**Crystals of space group Fmmm that contain manganese and their maximum atomic spin moment, density and mean nearest-neighbour distance**

The following table gives maximum atomic spin moment, density and mean nearest-neighbour distance for 10 crystals of space group Fmmm that contain manganese. Each value is a calculated one. The method is PBEsol, and the program is the unnamed code.

| crystal | max. spin moment of an atom (μB) | density (g/cm³) | mean nearest-neighbour distance (Å) |
|---|---|---|---|
| Mn2Fe3Pd7 | 3.60 | 10.3 | 2.652 |
| Nd2MnO4 | 3.07 | 7.7 | 2.099 |
| Mn3CuO4 | 2.91 | 5.6 | 1.921 |
| MnFe4Co6Ni4Pd | 2.89 | 9.2 | 2.448 |
| Mn2Fe3Ni7 | 2.64 | 8.8 | 2.464 |
| MnCoB | 1.05 | 8.1 | 2.108 |
| HfTi3Mn4 | 0.94 | 8.4 | 2.570 |
| NbMnB | 0.86 | 7.9 | 2.288 |
| VMnB | 0.38 | 6.9 | 2.172 |
| Ti3Mn4Mo | 0.35 | 7.5 | 2.537 |

In this table, the density of Mn2Fe3Pd7 is the highest, at 10.3 g/cm³. That of Mn3CuO4 is the lowest, at 5.6 g/cm³. The mean nearest-neighbour distance and the density tend to rise together. A larger mean nearest-neighbour distance usually goes with a higher density. Ti3Mn4Mo and MnCoB go against this trend. Ti3Mn4Mo has the larger mean nearest-neighbour distance of the two, 2.537 Å against 2.108 Å. Yet its density is lower: 7.5 g/cm³ against 8.1 g/cm³. The mean density is 9.4 g/cm³ for the 3 crystals that contain iron. It is 7.4 g/cm³ for the remaining ones.